Table of maximum zone-centre phonon frequency without LO shift and volume per atom for crystals of three elements

Below you find the maximum zone-centre phonon frequency without LO shift and volume per atom for 9 crystals of three elements. The numbers are calculated values. We used SevenNet-l3i5 in SevenNet 0.13.0.

| crystal | max. phonon at Γ, no LO shift (cm⁻¹) | volume per atom (Å³) |
|---|---|---|
| CdPbTe2 (P3m1) | 135 | 42.0 |
| RbNiCl3 (P6_3/mmc) | 280 | 25.8 |
| CsCu3O2 (P-3m1) | 565 | 21.9 |
| Cu4NCl (P-43m) | 492 | 16.4 |
| CuPd2Sn (P4/mmm) | 179 | 15.9 |
| Ni2WSn (Heusler) | 166 | 14.2 |
| Hf2Ta3C5 (R-3m) | 665 | 11.7 |
| LuCrO3 (Pnma) | 670 | 11.0 |
| HfGeO4 (P-4m2) | 726 | 10.8 |

Compare the maximum zone-centre phonon frequency without LO shift with the volume per atom. On the whole, a higher maximum zone-centre phonon frequency without LO shift comes with a smaller volume per atom. The tendency does not always hold. For CsCu3O2 the maximum zone-centre phonon frequency without LO shift is 565 cm⁻¹, for Ni2WSn it is 166 cm⁻¹. The volume per atom of CsCu3O2 is 21.9 Å³, which is larger than the 14.2 Å³ of Ni2WSn.